## Calculated extinction coefficient at 193 nm and effective hole mass for crystals that contain aluminium

For 17 crystals that contain aluminium, extinction coefficient at 193 nm and effective hole mass were computed with PBEsol, using VASP, and are collected below.

```
crystal               structure  extinction coefficient at 193 nm  hole mass (mₑ)
AlGaAg2Se4                  I-4                              2.04            0.22
AlAs                   wurtzite                              2.54            0.28
AlAgSe2                   I-42d                              2.06            0.32
AlGa4In3N8                   Pm                              1.31            0.33
TaAlSn2O6                 Fm-3m                              2.14            0.35
Al2Te3                   I4_1md                              2.24            0.37
AlGa3Te2Se2S2                P1                              2.10            0.46
AlGa2Ag3S6                 P31c                              2.18            0.58
AlCuS2                    I-42d                              1.81            0.64
YAlO3          cubic perovskite                              1.47            0.72
Na3Al2AgB2S8                 C2                              1.97            1.14
TaNbAl2O8                    P2                              0.98            1.55
LaScAl2O6                 P-3m1                              1.00            1.66
LaYAl2O6                  P-3m1                              0.92            1.69
Al2TeS2                  I4_1md                              2.06            1.72
LaLuAl2O6                 P-3m1                              0.91            1.92
LaAl2BiO6                 P-3m1                              0.94            1.92
```

Range of extinction coefficient at 193 nm: from 0.91 for LaLuAl2O6 up to 2.54 for AlAs. Set side by side, extinction coefficient at 193 nm and effective hole mass mostly run against each other, a higher extinction coefficient at 193 nm going with a smaller effective hole mass. An exception is Al2TeS2 against AlGa4In3N8. Its extinction coefficient at 193 nm is higher (2.06 against 1.31), yet its effective hole mass is larger (1.72 mₑ against 0.33 mₑ).